### A table of bulk modulus, shear modulus and lattice parameter a for crystals of space group Pm that contain selenium

Calculations with Stillinger-Weber in LAMMPS provide the bulk modulus, shear modulus and lattice parameter a of the 14 crystals of space group Pm that contain selenium gathered in the table below.

```
crystal,bulk modulus (GPa),shear modulus (GPa),a (Å)
Zn7CdTeSe3S4,80,35.2,6.936
Zn7HgSe4S4,79,32.4,6.890
Zn2CdHgSeS3,72,29.4,6.969
Zn2Cd2SeS3,70,34.4,6.527
Zn2Cd2Se3S,65,34.1,6.677
ZnCd3SeS3,65,39.0,6.681
Zn2Cd2TeSe3,60,30.3,6.893
ZnCd2HgSe3S,59,29.5,6.803
Zn2Hg4Te3SeS2,57,18.9,7.367
Cd2Hg2Se3S,55,26.4,6.956
Zn2Hg4Te3Se2S,52,18.0,7.440
Zn2Hg4Te3Se3,51,18.0,7.498
Cd6Te3Se2S,48,25.1,7.659
Cd10Te8SeS,45,22.0,7.793
```

Among these crystals the lattice parameter a is largest for Cd10Te8SeS, at 7.793 Å, and smallest for Zn2Cd2SeS3, at 6.527 Å. Comparing the shear modulus with the lattice parameter a, one finds that a higher shear modulus goes with a smaller lattice parameter a in most of the table.

Compare Zn7CdTeSe3S4 and ZnCd2HgSe3S. Although the shear modulus of Zn7CdTeSe3S4 is higher (35.2 GPa against 29.5 GPa), its lattice parameter a (6.936 Å) is larger than the 6.803 Å of ZnCd2HgSe3S. Another departure occurs between Cd10Te8SeS and Zn2Hg4Te3Se2S. Here Cd10Te8SeS combines the higher shear modulus, 22.0 GPa as against 18.0 GPa, with a lattice parameter a of 7.793 Å that is larger than that of Zn2Hg4Te3Se2S (7.440 Å). The 7 crystals that contain tellurium have a mean lattice parameter a of 7.369 Å, whereas the others average 6.786 Å.